### Crystals with the cubic perovskite structure that contain chlorine and their calculated volume per atom, band gap and density

What you see in the table are the volume per atom, band gap and density of 6 crystals with the cubic perovskite structure that contain chlorine, calculated with LDA using VASP. We didn't compute the mean atomic mass. It is set by the formula of each crystal.

```
crystal  volume per atom (Å³)  mean atomic mass (u)  band gap (eV)  density (g/cm³)
CsPbCl3                33.858                    89          1.522              4.4
CsCdCl3                26.959                    70          1.597              4.3
RbCdCl3                26.385                    61          1.634              3.8
NaCdCl3                25.962                    48          1.667              3.1
LiCdCl3                25.829                    45          1.679              2.9
RbCaCl3                28.484                    46          4.822              2.7
```

If you scan the band gap column, the top value belongs to RbCaCl3 with 4.822 eV and the bottom value to CsPbCl3 with 1.522 eV. If you sort the crystals by density, the order by band gap is exactly the reverse, with no exceptions.

Keep in mind that LDA usually gives band gaps smaller than measured.